Using SIESTA with LDA, we computed the shear modulus, Poisson's ratio and volume per atom of 6 crystals that contain molybdenum. The table summarizes the results.

```
crystal                    shear modulus (GPa)  Poisson's ratio  volume per atom (Å³)
PtMoTe4 (P-6m2)                           29.7           0.2552                 24.47
SrMo2PbO8 (I-4)                           32.0           0.3340                 14.01
MoTeS (R3m)                               42.4           0.2364                 20.07
AgMo3 (Cu3Au type)                        99.0           0.3314                 15.12
AlRu2Mo (Heusler)                         99.9           0.3414                 13.70
BaMoO3 (cubic perovskite)                114.2           0.2762                 12.71
```

As the volume per atom rises, the shear modulus mostly drops, though not in every case. MoTeS runs against this trend: its volume per atom is larger than that of SrMo2PbO8 (20.07 Å³ against 14.01 Å³), yet its shear modulus, at 42.4 GPa, is higher than the 32.0 GPa of SrMo2PbO8. Of all entries, PtMoTe4 has the largest volume per atom, at 24.47 Å³, and BaMoO3 the smallest, at 12.71 Å³.